## Change in volume per atom and distance to the site's neighbours in a set of point defects in crystals that contain indium

For 10 point defects in crystals that contain indium, the change in volume per atom and distance to the site's neighbours were calculated with PET-OMAD-S+D3(BJ) using UPET. The results are collected in the following table.

| crystal | crystal structure | defect | change in volume (%) | mean distance to neighbours (Å) |
|---|---|---|---|---|
| Ga5InSb4As2 | P3m1 | Se-doped, cell of 36 atoms | 0.62 | 2.61 |
| GaInTeSe | R3m | 14.3% I, −1.5% biaxial strain in the (0001) plane | 0.48 | 2.80 |
| GaInAs2 | Cm | Cd-doped, cell of 24 atoms | -0.42 | 2.56 |
| In5Sb2As3 | R3m | 20% Pb | 3.71 | 2.72 |
| InAgS2 | I-42d | Cd-doped, cell of 32 atoms | -0.27 | 2.48 |
| AlIn6As5P2 | Cm | 8.33% Pb | 0.96 | 2.69 |
| GaIn2AsP2 | P3m1 | Pb-doped, cell of 24 atoms | 2.83 | 2.68 |
| Cs2InAgCl6 | Fm-3m | Mg-doped, cell of 40 atoms | -0.95 | 2.48 |
| In2AsP | Pm | Ga-doped, cell of 24 atoms | -1.79 | 2.42 |
| YScInN3 | I4mm | 6.67% O | -0.02 | 2.36 |

The distance to the site's neighbours and the change in volume per atom show a broad tendency to go together. Crystals with a larger distance to the site's neighbours mostly also have a larger change in volume per atom. The trend does not hold for all pairs. The distance to the site's neighbours of GaInTeSe with 14.3% I is larger than that of Pb-doped GaIn2AsP2 (2.80 Å against 2.68 Å), but its change in volume per atom is smaller (0.48 % against 2.83 %).

Mg-doped Cs2InAgCl6 and YScInN3 with 6.67% O also depart from the tendency. The distance to the site's neighbours of Mg-doped Cs2InAgCl6 is larger (2.48 Å compared with 2.36 Å), but its change in volume per atom is smaller, at -0.95 % against -0.02 % for YScInN3 with 6.67% O. Among the entries, In5Sb2As3 with 20% Pb has the largest change in volume per atom, at 3.71 %, and Ga-doped In2AsP has the smallest change in volume per atom, at -1.79 %.